# Calculated formation energy, maximum atomic spin moment and lattice parameter a of crystals of space group P6_3/mmc that contain fluorine

Values of formation energy, maximum atomic spin moment and lattice parameter a are given for 12 crystals of space group P6_3/mmc that contain fluorine. They were obtained from PBE+U calculations run in VASP 6.6.1.

\begin{tabular}{lrrr}
\hline
crystal & formation energy (eV/atom) & max. spin moment of an atom (μB) & a (Å) \\
\hline
Cs3MgFe2F9 & -3.003 & 3.78 & 6.22 \\
CsRb2Fe2F9 & -2.881 & 4.39 & 6.30 \\
Rb3MgMn2F9 & -3.185 & 4.67 & 6.07 \\
RbK2Mn3F9 & -3.011 & 4.66 & 6.11 \\
Cs3Ni2F9 & -2.476 & 2.29 & 6.37 \\
Rb3Ni2F9 & -2.466 & 2.29 & 6.06 \\
K3Ni2F9 & -2.464 & 2.29 & 5.85 \\
Cs2RbCo2F9 & -2.644 & 3.23 & 6.29 \\
Cs2RbNi2F9 & -2.477 & 2.29 & 6.24 \\
Cs2KMn2F9 & -2.883 & 3.95 & 6.24 \\
CsRb2Cr2F9 & -3.089 & 2.90 & 6.25 \\
Rb3Mn2NiF9 & -2.888 & 4.65 & 6.07 \\
\hline
\end{tabular}

The table shows a broad inverse relation between formation energy and maximum atomic spin moment: a higher formation energy usually accompanies a smaller maximum atomic spin moment. An exception is CsRb2Fe2F9: its formation energy is higher than that of CsRb2Cr2F9 (-2.881 eV/atom against -3.089 eV/atom), yet its maximum atomic spin moment is larger (4.39 μB against 2.90 μB). Mean maximum atomic spin moment: 4.48 μB for the 4 crystals that contain manganese, 2.93 μB for the rest.